### Calculated values of maximum atomic spin moment and band gap on the k-point mesh for crystals that contain thallium

Calculations with PBE+U, performed in VASP, yield the maximum atomic spin moment and band gap on the k-point mesh of the 12 crystals that contain thallium listed below. Zero stands for any gap under 0.1 eV.

<table>
<tr><th>crystal</th><th>structure</th><th>max. spin moment of an atom (μB)</th><th>gap on the k-point mesh (eV)</th></tr>
<tr><td>CrTlF5</td><td>Pmn2_1</td><td>2.93</td><td>0.13</td></tr>
<tr><td>TaCr3TlO9</td><td>P-6c2</td><td>2.07</td><td>1.27</td></tr>
<tr><td>TlNiSbO4</td><td>R-3</td><td>1.79</td><td>1.89</td></tr>
<tr><td>CrTl2CoF7</td><td>Imma</td><td>2.92</td><td>1.67</td></tr>
<tr><td>ZnCrTl2F7</td><td>Ima2</td><td>2.92</td><td>2.79</td></tr>
<tr><td>SrV2TlF11</td><td>I4/m</td><td>1.05</td><td>1.88</td></tr>
<tr><td>VTl5HgO6</td><td>P-31c</td><td>0.00</td><td>0.00</td></tr>
<tr><td>Mn2TlO4</td><td>Pnma</td><td>3.89</td><td>0.34</td></tr>
<tr><td>TlNiOF3</td><td>P2_1</td><td>1.80</td><td>0.37</td></tr>
<tr><td>MnTl2NiF7</td><td>Imma</td><td>3.83</td><td>1.44</td></tr>
<tr><td>Sr2Tl2CoO6</td><td>Cmce</td><td>2.39</td><td>0.00</td></tr>
<tr><td>GaTl2FeF7</td><td>Imma</td><td>3.78</td><td>3.07</td></tr>
</table>

With respect to the maximum atomic spin moment, the extremes are Mn2TlO4 at 3.89 μB and VTl5HgO6 at 0.00 μB. No systematic dependence of the band gap on the k-point mesh on the maximum atomic spin moment can be discerned among the crystals listed. For CrTlF5 and ZnCrTl2F7, nearly equal values of maximum atomic spin moment (2.93 μB, 2.92 μB) are accompanied by clearly different values of band gap on the k-point mesh (0.13 eV, 2.79 eV).